# Calculated values of defect formation energy and maximum shift of a host atom across cadmium interstitials

The table below lists the defect formation energy and maximum shift of a host atom of 12 cadmium interstitials, calculated with PET-OMAD-S in UPET.

| crystal | crystal structure | defect | defect formation energy (eV) | max. shift of a host atom (Å) |
|---|---|---|---|---|
| Cd3SeS2 | P3m1 | Cd interstitial, cell of 37 atoms | 1.898 | 0.16 |
| Zn3CdO4 | P-4m2 | Cd interstitial, cell of 33 atoms | 3.520 | 2.22 |
| CdPd5As | P4/mmm | Cd interstitial, cell of 29 atoms | 0.851 | 0.13 |
| CdHg3Te3Se | Pmm2 | Cd interstitial, cell of 33 atoms | 0.744 | 3.08 |
| ZnCdSeS | Cm | Cd interstitial, cell of 37 atoms | 2.205 | 0.16 |
| ZnCdO2 | P3m1 | Cd interstitial, cell of 37 atoms | 1.966 | 2.15 |
| Cd2HgTe3 | I-4m2 | Cd interstitial, cell of 31 atoms | 0.759 | 2.74 |
| Cd4TeSe2S | Pm | Cd interstitial, −1% biaxial strain in the (001) plane, cell of 33 atoms | 1.607 | 0.14 |
| CdSn2Te3 | P-3m1 | Cd interstitial, cell of 25 atoms | 1.195 | 1.30 |
| MgZnCdTe3 | P3m1 | Cd interstitial, cell of 25 atoms | 1.788 | 0.20 |
| ZnCd3Te4 | P-43m | Cd interstitial, cell of 33 atoms | 1.533 | 0.15 |
| Cd5HgSe3S3 | P3m1 | Cd interstitial, cell of 37 atoms | 0.996 | 1.76 |

The maximum shift of a host atom does not appear to follow the defect formation energy in any consistent way here. The mean maximum shift of a host atom is 2.53 Å among the 3 crystals that contain mercury and 0.73 Å among the rest. In terms of maximum shift of a host atom, the extremes are the Cd interstitial in CdHg3Te3Se (3.08 Å) and the Cd interstitial in CdPd5As (0.13 Å).

The defects are neutral, and their energies are for atoms exchanged with the pure elements.